### Density, volume per atom and formation energy for crystals that contain silicon

We calculated the density, volume per atom and formation energy of 9 crystals that contain silicon. The method was PBEsol, and the program was VASP 6.6.1. The results are in the table. The mean atomic mass came from the formula alone, not from the calculations.

| crystal | density (g/cm³) | volume per atom (Å³) | formation energy (eV/atom) | mean atomic mass (u) |
|---|---|---|---|---|
| Si3C (P2_1/m) | 2.65 | 15.1 | 0.6303 | 24.1 |
| V10Si3Pb3 (P-62m) | 8.29 | 15.2 | 0.0479 | 76.0 |
| CoAuSi2As2 (R3m) | 7.73 | 16.5 | −0.0205 | 77.0 |
| Cr6AlSiC4 (P-6m2) | 5.83 | 9.9 | −0.1311 | 34.6 |
| Hf7NbSi8 (Pmmm) | 9.67 | 16.8 | −0.5199 | 97.9 |
| CoNi3Si3Ge (Pm) | 6.76 | 12.0 | −0.5436 | 49.0 |
| Nb2VSi6 (C222) | 5.42 | 13.8 | −0.6194 | 45.0 |
| ZrTiSi2 (P2/m) | 5.12 | 15.8 | −0.6286 | 48.8 |
| MgSi2GeN4 (I-4) | 3.82 | 11.4 | −0.7658 | 26.1 |

The volume per atom was largest for Hf7NbSi8 (16.8 Å³) and smallest for Cr6AlSiC4 (9.9 Å³). Mean atomic mass and volume per atom tended to rise together. A higher mean atomic mass usually came with a larger volume per atom. An exception appeared with Cr6AlSiC4. Its mean atomic mass of 34.6 u exceeded the 24.1 u of Si3C. Its volume per atom of 9.9 Å³ was nonetheless smaller than that of Si3C, which was 15.1 Å³. Compare CoNi3Si3Ge with ZrTiSi2. Their mean atomic mass values were close, 49.0 u and 48.8 u. Their volume per atom values, 12.0 Å³ and 15.8 Å³, were clearly apart.

A calculation of this kind says nothing on whether a crystal can be made. Some of these are known only on paper.